Point defects in crystals that contain carbon: maximum gap near the Fermi level and substitution energy

For 6 point defects in crystals that contain carbon I calculated the maximum gap near the Fermi level and substitution energy with r2SCAN+D3(BJ)-ATM, running the calculations in the unnamed code. The table lists the results.

```
crystal  crystal structure                      defect  max. gap near the Fermi level (eV)  substitution energy (eV)
SiC                 P6_3mc  Sb-doped, cell of 32 atoms                                 2.5                       5.2
CN                    Pnnm  Ga-doped, cell of 64 atoms                                 2.9                       4.2
CdCN2                 R-3m  Al-doped, cell of 64 atoms                                 2.3                       2.8
Sc4C3                I-43d  Sb-doped, cell of 28 atoms                                 0.4                       2.6
LaCO                  C2/m   P-doped, cell of 24 atoms                                 1.6                       1.3
CuBC4N4              P-43m  Ag-doped, cell of 40 atoms                                 3.4                       1.1
```

The substitution energy is highest for Sb-doped SiC, at 5.2 eV, and lowest for Ag-doped CuBC4N4, at 1.1 eV. The substitution energy and the maximum gap near the Fermi level do not follow each other in any clear way here.

All defects I list are neutral. Their energies assume that atoms are exchanged with the pure elements.